Calculated Fermi velocity and density of states near the Fermi level for 6 crystals that contain copper follow. Method: optB88-vdW, program: VASP 6.6.1. These calculations start from structures relaxed with r2SCAN. Mean atomic mass follows directly from composition and needs no calculation.

<table>
<tr><th>crystal</th><th>mean atomic mass (u)</th><th>mean Fermi velocity (×10⁵ m/s)</th><th>DOS within 0.2 eV of the Fermi level (states/eV per atom)</th></tr>
<tr><td>TiCu2W (P4mm)</td><td>89.7</td><td>2.17</td><td>1.128</td></tr>
<tr><td>InCu (CsCl type)</td><td>89.2</td><td>11.18</td><td>0.393</td></tr>
<tr><td>InCu (Imma)</td><td>89.2</td><td>10.45</td><td>0.301</td></tr>
<tr><td>InCu (R-3m)</td><td>89.2</td><td>12.10</td><td>0.360</td></tr>
<tr><td>TiCu2Mo (P4mm)</td><td>67.7</td><td>2.09</td><td>1.092</td></tr>
<tr><td>TiNbCu2 (P4mm)</td><td>67.0</td><td>3.41</td><td>0.586</td></tr>
</table>

Crystals with a higher density of states near the Fermi level mostly have a lower Fermi velocity. TiCu2W and TiCu2Mo break the pattern. Density of states near the Fermi level: 1.128 states/eV per atom for TiCu2W, 1.092 states/eV per atom for TiCu2Mo. Fermi velocity: 2.17 ×10⁵ m/s for TiCu2W, 2.09 ×10⁵ m/s for TiCu2Mo, so the Fermi velocity of TiCu2W is higher.